For this exercise we computed the Fermi velocity and maximum atomic spin moment of 11 crystals of three elements with PBEsol, using GPAW, and collected the results in the following table. All calculations start from structures that were relaxed with PBE in a previous step.

```
crystal                mean Fermi velocity (×10⁵ m/s)  max. spin moment of an atom (μB)
Mn2TeSe (P4/mmm)                                  4.7                               4.1
MnNiSb (half-Heusler)                             7.9                               3.6
NiPt2Rh (P3m1)                                    2.8                               0.9
CrAuSe2 (P-3m1)                                   3.8                               2.9
Mn2NF (R-3m)                                      2.8                               2.8
TaCoW (P3m1)                                      3.0                               0.8
CoNiPd2 (Cm)                                      2.5                               2.0
CoNiPd2 (Cmmm)                                    2.4                               2.0
MnCo2Sb (Heusler)                                 4.3                               3.4
TaCrN2 (Imm2)                                     2.6                               0.2
MnCdTe2 (P4/mmm)                                  6.1                               4.2
```

Of all the crystals here, MnCdTe2 has the largest maximum atomic spin moment (4.2 μB), while TaCrN2 has the smallest (0.2 μB). Crystals with a larger maximum atomic spin moment tend to have a higher Fermi velocity as well. Not every pair follows the trend. Compare CoNiPd2 (Cm) and TaCoW: the maximum atomic spin moment is 2.0 μB for CoNiPd2 (Cm) and 0.8 μB for TaCoW, while the Fermi velocity is 2.5 ×10⁵ m/s and 3.0 ×10⁵ m/s, so here the Fermi velocity is lower for the crystal whose maximum atomic spin moment is larger. Compare also CoNiPd2 (Cmmm) with TaCrN2. Although CoNiPd2 (Cmmm) has the larger maximum atomic spin moment, 2.0 μB as opposed to 0.2 μB, the Fermi velocity of CoNiPd2 (Cmmm) is lower: 2.4 ×10⁵ m/s against 2.6 ×10⁵ m/s for TaCrN2. Grouping the crystals gives the following means for the maximum atomic spin moment: 3.6 μB for the 5 that contain manganese, and 1.5 μB for the remainder.